### Table: electron affinity, ionisation energy and minimum direct gap of films with (10-10) faces

The table lists electron affinity, ionisation energy and minimum direct gap for 8 films with (10-10) faces. All values were calculated with LDA in GPAW. The atomic positions and cells were first relaxed with r2SCAN.

| crystal | crystal structure | film | electron affinity (eV) | ionisation energy (eV) | minimum direct gap (eV) |
|---|---|---|---|---|---|
| SiO2(10-10) | R32 | 4.6 Å | 3.093 | 7.11 | 4.03 |
| Ge(10-10) | P6_3/mmc | 3.5 Å, H-capped | 3.228 | 4.82 | 1.60 |
| HgSe(10-10) | P3_121 | 13.5 Å | 4.967 | 6.01 | 1.06 |
| ZnSe(10-10) | P6_3mc | 6.9 Å | 4.395 | 5.94 | 1.55 |
| BP(10-10) | wurtzite | 16.5 Å | 4.708 | 5.10 | 1.33 |
| SiC(10-10) | wurtzite | 5.3 Å, H-capped | 1.903 | 5.21 | 3.43 |
| MgZnO2(10-10) | R-3m | 5.2 Å | 3.683 | 4.29 | 0.60 |
| ZnS(10-10) | wurtzite | 6.6 Å | 3.981 | 6.27 | 2.29 |

As a rule, a larger minimum direct gap comes with a smaller electron affinity. The rule is not strict. Compare ZnSe(10-10) with MgZnO2(10-10). ZnSe(10-10) has the larger minimum direct gap: 1.55 eV against 0.60 eV. Its electron affinity is larger, though: 4.395 eV against 3.683 eV. The largest electron affinity in the table belongs to HgSe(10-10). The smallest belongs to SiC(10-10).